## Density of states near the Fermi level and Fermi velocity for crystals that contain nickel

For 12 crystals that contain nickel, the density of states near the Fermi level and Fermi velocity were calculated in FLEUR at the LDA level and are listed in the table. The crystal structures were relaxed beforehand with PBEsol.

```
crystal                DOS within 0.2 eV of the Fermi level (states/eV per atom)  mean Fermi velocity (×10⁵ m/s)
NiAs2 (fluorite)                                                             0.3                             5.5
TiAlNiRu (P4mm)                                                              0.4                             3.9
NiSn2 (P-3m1)                                                                0.4                             9.0
TiNiSi2 (P4/mmm)                                                             0.5                             4.2
AlNiCu (half-Heusler)                                                        0.5                             7.1
MnGaNi2 (I4/mmm)                                                             0.6                             3.1
Fe2NiPt (Cmmm)                                                               0.7                             3.7
NiO (rock salt)                                                              0.9                             4.2
CoNiCu2 (R-3m)                                                               1.0                             2.9
Ta3Ni (Cu3Au type)                                                           1.2                             3.7
CoNi2Cu (P2/m)                                                               1.4                             2.3
NiPt2 (CdI2 type)                                                            1.7                             3.2
```

Crystals with a higher Fermi velocity mostly have a lower density of states near the Fermi level. An exception appears with Ta3Ni, whose Fermi velocity of 3.7 ×10⁵ m/s exceeds that of MnGaNi2 (3.1 ×10⁵ m/s). Its density of states near the Fermi level, 1.2 states/eV per atom, is nevertheless higher than that of MnGaNi2, 0.6 states/eV per atom.